For 18 crystals of two elements, the densities were calculated with SevenNet-0, using SevenNet. The values are collected below. The mean atomic mass is read off the formula, so it does not depend on the calculations.

```
crystal,density (g/cm³),mean atomic mass (u)
SiO2 (C222_1),2.105,20.0
Si5Ge3 (Amm2),3.462,44.8
Sc2O3 (R-3),3.640,27.6
CoB4 (Pnnm),4.610,20.4
NaSb2 (cubic Laves),4.852,88.8
LiGd (CsCl type),5.159,82.1
GeSn (zinc blende),5.295,95.7
Al2Mo (I4/mmm),5.379,50.0
V4N (Pm-3m),6.184,43.6
GaSn (Imm2),6.488,94.2
SnSb (P6/mmm),6.912,120.2
NiH (rock salt),7.776,29.9
Ta2O5 (Cm),7.921,63.1
Cu3Sn (Cu3Au type),8.867,77.3
FeMo7 (Im-3m),9.766,90.9
RhBi2 (P2_1/c),11.319,173.6
Ni3Pt (C2/m),12.710,92.8
PtGe (Pnma),13.183,133.9
```

On the whole, the mean atomic mass rises with the density: where the density is higher, the mean atomic mass tends to be higher too. One case against the tendency: NiH has a density of 7.776 g/cm³ and NaSb2 one of 4.852 g/cm³, but the mean atomic mass of NiH (29.9 u) is lower than that of NaSb2 (88.8 u).

Although NaSb2 has heavier atoms than NiH, it is the less dense crystal. Each atom in NaSb2 occupies 30.4 Å³, while in NiH it occupies 6.4 Å³. With density equal to mean atomic mass divided by volume per atom, that accounts for the result. The mean density is 4.555 g/cm³ for the 3 crystals that contain oxygen and 7.464 g/cm³ for those that do not.